# Calculated band gaps of crystals that contain zinc

Below, the band gaps are listed for 8 crystals that contain zinc. These values were obtained from calculations with r2SCAN in VASP 6.6.1. The calculations were done on structures that had previously been relaxed with PBEsol. No calculation was needed for the mean atomic mass, since it follows from the formula.

| crystal | mean atomic mass (u) | band gap (eV) |
|---|---|---|
| ZnHg2Pd (Pmm2) | 143 | 0.000 |
| ZnGaNi2 (P4/mmm) | 63 | 0.000 |
| Zr2ZnAl2Ni (C2/m) | 60 | 0.000 |
| TaZnSbO6 (F-43m) | 52 | 0.000 |
| ZnGa4CdO8 (F-43m) | 42 | 2.640 |
| MgZn2CdO4 (Amm2) | 41 | 1.143 |
| Ca2ZnCl2O2 (I4/mmm) | 35 | 2.466 |
| KZnF3 (cubic perovskite) | 32 | 4.562 |

A tendency can be seen for the mean atomic mass to be lower where the band gap is larger. An exception is seen with ZnGa4CdO8 and MgZn2CdO4: ZnGa4CdO8 has the larger band gap (2.640 eV against 1.143 eV), yet its mean atomic mass (42 u) is higher than that of MgZn2CdO4 (41 u).